This entry recorded the gap between filled and empty levels and defect formation energy of 10 point defects in crystals that contain iodine. All values were calculated at the PBE level with Quantum ESPRESSO.

| crystal | crystal structure | defect | gap between filled and empty levels (eV) | defect formation energy (eV) |
|---|---|---|---|---|
| BaSrI2F2 | Imma | Ba-on-Sr antisite, cell of 24 atoms | 4.249 | -0.10 |
| KTlI2 | P4/mmm | Cu interstitial, cell of 33 atoms | 0.216 | 2.10 |
| CsI | CsCl type | Cu interstitial, cell of 33 atoms | 0.272 | 2.97 |
| LiIO3 | P6_3 | Li-on-I antisite, cell of 30 atoms | 0.000 | 2.98 |
| Ag3IBr2 | P-3m1 | I vacancy, cell of 23 atoms | 0.000 | 2.21 |
| La2I3Br3 | P-6 | La vacancy (next to 3 Br and 6 I), cell of 23 atoms | 0.111 | 8.51 |
| CdHgAsI | R3m | I vacancy, cell of 27 atoms | 0.000 | 2.00 |
| Na3ICl2 | P-3m1 | H interstitial, +2.4% biaxial strain in the (0001) plane, cell of 25 atoms | 1.308 | 2.26 |
| Li4IN | R-3m | Li vacancy (6-fold site), cell of 23 atoms | 0.000 | 1.12 |
| TlI | rock salt | Tl vacancy, cell of 31 atoms | 0.000 | 0.19 |

No clear relation between the gap between filled and empty levels and the defect formation energy appeared in this table.

Defect energies were calculated for neutral defects, with atoms exchanged with the pure elements.